# Formation energy and band gap of crystals that contain barium

The table below lists formation energy and band gap for 6 crystals that contain barium, calculated with PBEsol in Quantum ESPRESSO. Unlike the other columns, mean atomic mass follows from the formula and was not calculated.

| crystal | structure | mean atomic mass (u) | formation energy (eV/atom) | band gap (eV) |
|---|---|---|---|---|
| Ba2Sc4ZrNbO12 | Pm | 41.5 | -3.2137 | 0.0 |
| Ba3ZrNb2O9 | P4/mmm | 55.5 | -3.1028 | 0.0 |
| Ba3Sn2B6O16 | P-1 | 35.9 | -2.4689 | 2.9 |
| CsBaI2Cl | Pmmm | 111.9 | -1.9780 | 3.5 |
| Ba3Ru2SnO9 | P-3m1 | 58.5 | -1.9756 | 0.0 |
| Ba3SrTe4 | Pm-3m | 126.3 | -1.7517 | 1.4 |

The highest formation energy in the table belongs to Ba3SrTe4 (-1.7517 eV/atom), the lowest to Ba2Sc4ZrNbO12 (-3.2137 eV/atom). As a rule, mean atomic mass and formation energy go up together here: a higher mean atomic mass mostly comes with a higher formation energy. The tendency breaks for Ba2Sc4ZrNbO12 and Ba3Sn2B6O16. Although the mean atomic mass of Ba2Sc4ZrNbO12 (41.5 u) is higher than that of Ba3Sn2B6O16 (35.9 u), the formation energy of Ba2Sc4ZrNbO12 (-3.2137 eV/atom) is lower than that of Ba3Sn2B6O16 (-2.4689 eV/atom).